This table holds 11 crystals of space group R3m. Its columns give the longitudinal speed of sound, elastic constant C12 and elastic constant C13. All values came from PET-OMAD-S calculations in UPET 0.3.1.

| crystal | longitudinal speed of sound (km/s) | C12 (GPa) | C13 (GPa) |
|---|---|---|---|
| Ta4B3 | 4.80 | 132.83 | 155 |
| Ta3Al2Si2C3 | 5.83 | 108.69 | 107 |
| YScN2 | 6.45 | 99.39 | 92 |
| ZrHfC | 4.31 | 67.71 | 63 |
| InBAsN | 5.73 | 66.73 | 55 |
| AlInSbN | 4.35 | 59.85 | 43 |
| Ga3In2As2P3 | 4.77 | 42.88 | 35 |
| Al2Ga5Sb3As4 | 4.44 | 34.13 | 30 |
| Mg4Te2SeS | 4.18 | 33.06 | 27 |
| InAlSb2 | 3.99 | 29.56 | 26 |
| RbIO3 | 3.16 | 14.27 | 11 |

The highest elastic constant C13 belonged to Ta4B3. It came to 155 GPa. The lowest belonged to RbIO3, at 11 GPa. The order by elastic constant C12 matched the order by elastic constant C13 in every row.